# Results for crystals that contain tellurium: minimum optical phonon frequency, shear modulus and mean nearest-neighbour distance

The table below lists the minimum optical phonon frequency, shear modulus and mean nearest-neighbour distance of 10 crystals that contain tellurium, as calculated with PBEsol in VASP 6.6.1.

```
crystal              min. optical phonon at Γ (cm⁻¹)  shear modulus (GPa)  mean nearest-neighbour distance (Å)
TeSeO6 (R-3)                                     206                  113                                1.831
Zn4TeSe2S (P-42m)                                 68                   28                                2.412
ZnGa2Te4 (I-4)                                    58                   22                                2.635
Na2Sb2TeSe3 (Pm)                                  45                   21                                2.903
KCuTe (P6_3/mmc)                                  42                   21                                2.882
AlAgTe2 (P-4m2)                                   39                   16                                2.672
In3AgSb2Te2 (P-4m2)                               29                   17                                2.787
In4GeBi2Te (I-42m)                                28                   16                                2.736
Sr4Te3S (Pm-3m)                                   28                   24                                3.241
Mg3Zn2CdTe6 (P3m1)                                16                   14                                2.711
```

Looking at the shear modulus column, TeSeO6 stands at the top with 113 GPa, whereas Mg3Zn2CdTe6, at 14 GPa, has the lowest shear modulus of the table. The two properties tend to move together: where the shear modulus is higher, the minimum optical phonon frequency is usually higher too. Not every pair fits the tendency. The shear modulus of Sr4Te3S (24 GPa) is higher than that of Na2Sb2TeSe3 (21 GPa), but the minimum optical phonon frequency of Sr4Te3S, 28 cm⁻¹, is lower than the 45 cm⁻¹ found for Na2Sb2TeSe3. Averaged over the 3 crystals that contain selenium, the shear modulus is 54 GPa. For the rest of the table the mean is 19 GPa.